**Calculated elastic constant C12 and Poisson's ratio for crystals of space group F-43m that contain molybdenum**

Below you will find 16 crystals of space group F-43m that contain molybdenum with their elastic constant C12 and Poisson's ratio, all of them computed with PET-OMat-S in UPET.

```
crystal	C12 (GPa)	Poisson's ratio
CoCuAgMo	101.19	0.40
TiNbAlMo	145.30	0.39
TiAlWMo	177.65	0.38
FeMo4S8	75.82	0.37
TiNiWMo	172.38	0.36
TiCoNiMo	160.57	0.35
TiCu4Mo	109.59	0.34
ZrTiIrMo	126.46	0.33
TaW2Mo	179.48	0.32
AlCo4Mo	164.82	0.32
TiIrWMo	176.38	0.32
TiNi4Mo	144.81	0.30
TiVIrMo	129.20	0.30
InMo4Se8	49.96	0.30
TiTaIrMo	137.41	0.30
AlMo4Se8	50.56	0.27
```

Comparing the elastic constant C12 with the Poisson's ratio, there is no clear relation between them for this set of crystals. If you separate the 4 crystals that contain tungsten from the others, the mean elastic constant C12 comes to 176.47 GPa for them and 116.31 GPa for the rest. The elastic constant C12 is almost the same for TiNbAlMo and TiNi4Mo, 145.30 GPa and 144.81 GPa, while the Poisson's ratio differs clearly, 0.39 against 0.30. The lowest elastic constant C12 belongs to InMo4Se8, at 49.96 GPa. The highest belongs to TaW2Mo, at 179.48 GPa.